Below are the minimum direct gap, mean nearest-neighbour distance and surface energy of 12 films that contain gallium. None of these numbers comes from experiment. They were all calculated in VASP at the r2SCAN level.

```
crystal	crystal structure	film	minimum direct gap (eV)	mean nearest-neighbour distance (Å)	surface energy (J/m²)
Ga2InSb3(010)	Imm2	20.2 Å	0.655	2.6782	0.530
AlGa2Sb3(100)	Imm2	6.5 Å	0.718	2.6542	0.622
GaIn3Te2Se2(100)	C2	12.2 Å	0.932	2.6725	0.119
LiGaPb2O6(10-10)	P-31m	9.3 Å	1.081	1.9340	1.180
Al4GaSb4As(010)	Cm	8.7 Å	1.100	2.5687	0.646
Ga2InSbAs2(100)	Imm2	8.4 Å	1.272	2.5103	0.519
Ga3In2As5(010)	Cm	8.2 Å	1.395	2.4771	0.610
Ga2SbAs(11-20)	P3m1	8.3 Å	1.480	2.4817	0.474
Al3Ga2Sb5(100)	Imm2	4.4 Å	1.621	2.6107	0.514
AlGaInAs3(010)	Imm2	4.1 Å	1.708	2.4305	0.567
GaAs(001)	Pa-3	6.9 Å	1.916	2.4234	0.291
AgGaS2(110)	I-42d	10.0 Å	2.134	2.3072	0.455
```

The mean nearest-neighbour distance and the minimum direct gap tend to move in opposite directions in this table. A crystal with a larger mean nearest-neighbour distance will most often have a smaller minimum direct gap. A few may break the pattern. Not every pair follows the trend. For Al3Ga2Sb5(100) the mean nearest-neighbour distance is 2.6107 Å and the minimum direct gap is 1.621 eV. For LiGaPb2O6(10-10) they are 1.9340 Å and 1.081 eV. So Al3Ga2Sb5(100) has the larger mean nearest-neighbour distance, but its minimum direct gap is larger. In this set, AgGaS2(110) has the largest minimum direct gap: 2.134 eV. Ga2InSb3(010) lies at the other end, with 0.655 eV.